Mean nearest-neighbour distance and surface energy in films with (010) faces

The table lists mean nearest-neighbour distance and surface energy for 17 films with (010) faces. All values were calculated with MACE-MPA-0 in MACE.

| crystal | crystal structure | film | mean nearest-neighbour distance (Å) | surface energy (J/m²) |
|---|---|---|---|---|
| CoNiB(010) | Ima2 | 9.8 Å | 2.053 | 3.114 |
| NbW2(010) | Fmmm | 6.8 Å | 2.740 | 2.915 |
| TaW2Mo3(010) | Cmm2 | 9.0 Å | 2.712 | 2.913 |
| CoB(010) | Pnma | 9.1 Å | 1.956 | 2.606 |
| CrP(010) | Pnma | 6.0 Å | 2.272 | 1.906 |
| PdPtSi2(010) | Pmc2_1 | 11.9 Å | 2.414 | 1.748 |
| TaW2Si4Ge2(010) | Cm | 6.9 Å | 2.595 | 1.647 |
| AlNiCu(010) | Cm | 5.5 Å | 2.470 | 1.569 |
| GaInN2(010) | Pmc2_1 | 11.8 Å | 2.004 | 1.318 |
| Ti2SiGe(010) | Cmmm | 6.5 Å | 2.600 | 1.023 |
| Zn3CdO4(010) | Cm | 8.3 Å | 1.984 | 0.754 |
| Ag3O4(010) | P2_1/c | 9.3 Å | 2.034 | 0.744 |
| Ta2O5(010) | Cmmm | 13.0 Å | 1.943 | 0.693 |
| AlGaIn2P4(010) | Cm | 8.0 Å | 2.400 | 0.555 |
| HfSnS4(010) | Pc | 12.6 Å | 2.508 | 0.297 |
| MgSn2O3(010) | P2_1/m | 4.0 Å | 2.095 | 0.272 |
| SnPb4TeSe4(010) | R3m | 8.7 Å | 2.884 | 0.204 |

No clear link between mean nearest-neighbour distance and surface energy appears here. Nearly equal mean nearest-neighbour distance (2.053 Å for CoNiB(010), 2.034 Å for Ag3O4(010)) comes here with clearly different surface energy, 3.114 J/m² against 0.744 J/m². Of the crystals listed, 3 contain tin. For them the surface energy averages 0.258 J/m². The remaining crystals average 1.679 J/m². CoNiB(010) has the highest surface energy in the table, 3.114 J/m². SnPb4TeSe4(010) has the lowest, 0.204 J/m².